Here are 7 crystals of the NiAs type with their transverse speed of sound and lattice parameter a, calculated with r2SCAN+rVV10 using VASP 6.6.1.

| crystal | transverse speed of sound (km/s) | a (Å) |
|---|---|---|
| ScTe | 2.631 | 4.1222 |
| PbS | 1.923 | 4.0954 |
| SnS | 2.107 | 3.9289 |
| ScSe | 3.278 | 3.7929 |
| ScS | 4.450 | 3.6069 |
| YN | 4.076 | 3.3956 |
| ScN | 5.701 | 3.1408 |

There is a tendency for a higher transverse speed of sound to come with a smaller lattice parameter a. Against this, ScTe has a higher transverse speed of sound than PbS (2.631 km/s against 1.923 km/s), while its lattice parameter a is larger: 4.1222 Å against 4.0954 Å.

The largest lattice parameter a belongs to ScTe (4.1222 Å), while ScN has the smallest (3.1408 Å). Each step down the group in ScS 3.6069 Å, ScSe 3.7929 Å, ScTe 4.1222 Å gives a higher value of the lattice parameter a.